**Computed degree of spin polarisation near the Fermi level, Fermi velocity and maximum atomic spin moment for a set of crystals of three elements**

This table collects the degree of spin polarisation near the Fermi level, Fermi velocity and maximum atomic spin moment of 7 crystals of three elements. The values come from PBE calculations carried out in VASP 6.6.1. Relaxation of the structures was done separately, with PBEsol, before the present calculations.

| crystal | structure | degree of spin polarisation (%) | mean Fermi velocity (×10⁵ m/s) | max. spin moment of an atom (μB) |
|---|---|---|---|---|
| ZnCoTe2 | R3m | 6.0 | 3.64 | 1.4 |
| Co2NiCu | P3m1 | 57.3 | 3.54 | 1.6 |
| CdCoTe2 | R3m | 18.2 | 3.17 | 1.5 |
| Co2NiIr | P3m1 | 19.3 | 2.56 | 1.7 |
| CoNiCu | Imm2 | 73.5 | 2.32 | 1.6 |
| MgFeO2 | R-3m | 100.0 | 2.02 | 3.6 |
| MnCoNi2 | F-43m | 46.2 | 1.41 | 3.0 |

At the two ends of the range in maximum atomic spin moment stand MgFeO2, with 3.6 μB, and ZnCoTe2, with 1.4 μB. Crystals with a higher Fermi velocity tend to have a smaller maximum atomic spin moment. Co2NiCu and CdCoTe2 depart from this. Co2NiCu has the higher Fermi velocity (3.54 ×10⁵ m/s against 3.17 ×10⁵ m/s), yet its maximum atomic spin moment is larger (1.6 μB against 1.5 μB).